Mean nearest-neighbour distance, density and minimum direct gap computed for a set of crystals that contain chlorine

We calculated the mean nearest-neighbour distance, density and minimum direct gap of 9 crystals that contain chlorine with PBEsol. The runs were done in GPAW. The table below collects the results.

| crystal | mean nearest-neighbour distance (Å) | density (g/cm³) | minimum direct gap (eV) |
|---|---|---|---|
| Sr4Cl5F3 (P-43m) | 2.8223 | 3.413 | 5.14 |
| LiBiCl6 (R-3) | 2.5149 | 3.658 | 0.77 |
| Rb4TiPtCl12 (P-3m1) | 2.5732 | 3.452 | 1.83 |
| Cs2TiCl6 (Fm-3m) | 2.6212 | 3.336 | 2.26 |
| Ag5Cl4F (I4/mmm) | 2.5110 | 5.688 | 1.09 |
| CsLuBr2Cl2 (R3m) | 2.8384 | 4.605 | 4.38 |
| Cs4ZnCl6 (Im-3m) | 2.8263 | 3.052 | 4.09 |
| KClO4 (F-43m) | 1.7442 | 2.179 | 5.30 |
| CuCl (rock salt) | 2.5078 | 5.211 | 1.76 |

We observe an inverse trend between the density and the minimum direct gap. Exceptions may occur. Sr4Cl5F3 and Cs4ZnCl6 run against this trend. Sr4Cl5F3 has the higher density (3.413 g/cm³ against 3.052 g/cm³). Yet its minimum direct gap is larger (5.14 eV against 4.09 eV).